The density and formation energy below were calculated for 11 crystals that contain tin with MACE-MPA-0, using MACE. Mean atomic mass is fixed by the formula and is not a result of the calculations.

| crystal | mean atomic mass (u) | density (g/cm³) | formation energy (eV/atom) |
|---|---|---|---|
| VSn2 (P6_422) | 96 | 8.01 | 0.20 |
| In3Ni3Sn2 (Pmm2) | 95 | 7.56 | 0.04 |
| Mn3SnN (P-4m2) | 60 | 7.92 | -0.22 |
| SrSnPb (P6_3/mmc) | 138 | 6.62 | -0.41 |
| ZrHfSiSnS8 (Pmmm) | 56 | 4.27 | -0.78 |
| Zn2SnO4 (Pbam) | 45 | 6.14 | -1.64 |
| TiSnPb2O6 (P2_1/c) | 68 | 8.53 | -1.99 |
| TiNbSn2O6 (P4/mmm) | 47 | 5.94 | -2.16 |
| ZrSn3O8 (P2) | 48 | 6.37 | -2.21 |
| TiSi2SnO8 (Pmmm) | 29 | 4.92 | -2.48 |
| Ba2TiSnO6 (Amm2) | 54 | 6.34 | -2.77 |

Crystals with a higher mean atomic mass mostly have a higher density as well. SrSnPb goes against this: its mean atomic mass is higher than that of TiSnPb2O6 (138 u against 68 u), yet its density is lower (6.62 g/cm³ against 8.53 g/cm³). SrSnPb is less dense than TiSnPb2O6 despite its heavier atoms, because they take up more room (34.572 Å³ per atom against 13.180 Å³). At 8.53 g/cm³, the density of TiSnPb2O6 is the highest in the table. At 4.27 g/cm³, that of ZrHfSiSnS8 is the lowest.